### Maximum gap near the Fermi level, maximum shift of a host atom and outward shift of the neighbours in a set of point defects in crystals that contain bismuth

The following table holds calculated values. It gives the maximum gap near the Fermi level, maximum shift of a host atom and outward shift of the neighbours for 11 point defects in crystals that contain bismuth. The calculations used PBE+D3(BJ) in VASP.

| crystal | crystal structure | defect | max. gap near the Fermi level (eV) | max. shift of a host atom (Å) | mean outward shift of neighbours (Å) |
|---|---|---|---|---|---|
| Bi2Sb2Se3S3 | R3m | Sb-on-S antisite (site 2 of 3), cell of 30 atoms | 0.2 | 0.097 | 0.0 |
| Bi2Te2Se | R-3m | Bi vacancy, cell of 34 atoms | 0.4 | 0.120 | 0.0 |
| Bi2Sb2Te3Se3 | R3m | Sb vacancy (site 2 of 2), cell of 29 atoms | 0.3 | 0.138 | 0.0 |
| Bi3SbTe6 | R3m | Bi vacancy (site 3 of 3), cell of 29 atoms | 0.5 | 0.214 | -0.1 |
| BiSCl | Pnma | Cl vacancy, cell of 23 atoms | 1.3 | 0.096 | -0.1 |
| BiSbTe3 | P2_1/m | Te vacancy (next to 3 Bi and 3 Sb), cell of 29 atoms | 0.2 | 0.511 | -0.1 |
| BiSbSe3 | R3m | Se vacancy (next to 3 Bi), cell of 34 atoms | 0.3 | 0.183 | -0.1 |
| ScBi2SbTe6 | R3m | Te vacancy (site 2 of 6), cell of 29 atoms | 0.2 | 0.346 | -0.2 |
| BiSb3Te5Se | R3m | Te vacancy (site 4 of 5), cell of 29 atoms | 0.2 | 0.256 | -0.2 |
| BiSbTe2Se | Pm | Te vacancy (next to 3 Bi and 3 Sb), cell of 29 atoms | 0.2 | 0.463 | -0.2 |
| Bi2Sb2Te3S3 | Cm | S vacancy (1-fold site), cell of 29 atoms | 0.2 | 0.380 | -0.4 |

Where the maximum shift of a host atom is larger, the outward shift of the neighbours is usually smaller. Compare the Te vacancy in BiSbTe3 with the Te vacancy in BiSb3Te5Se. The maximum shift of a host atom is larger for the Te vacancy in BiSbTe3 (0.511 Å against 0.256 Å). The outward shift of the neighbours is larger for the Te vacancy in BiSbTe3 (-0.1 Å against -0.2 Å). This runs against the tendency.

The Sb vacancy in Bi2Sb2Te3Se3 and the Cl vacancy in BiSCl form another exception. The Sb vacancy in Bi2Sb2Te3Se3 has the larger maximum shift of a host atom, at 0.138 Å against 0.096 Å. Yet its outward shift of the neighbours is larger, at 0.0 Å against -0.1 Å. Of the crystals in the table, 8 contain tellurium. For these, the maximum shift of a host atom averages 0.303 Å. For the rest, it averages 0.125 Å.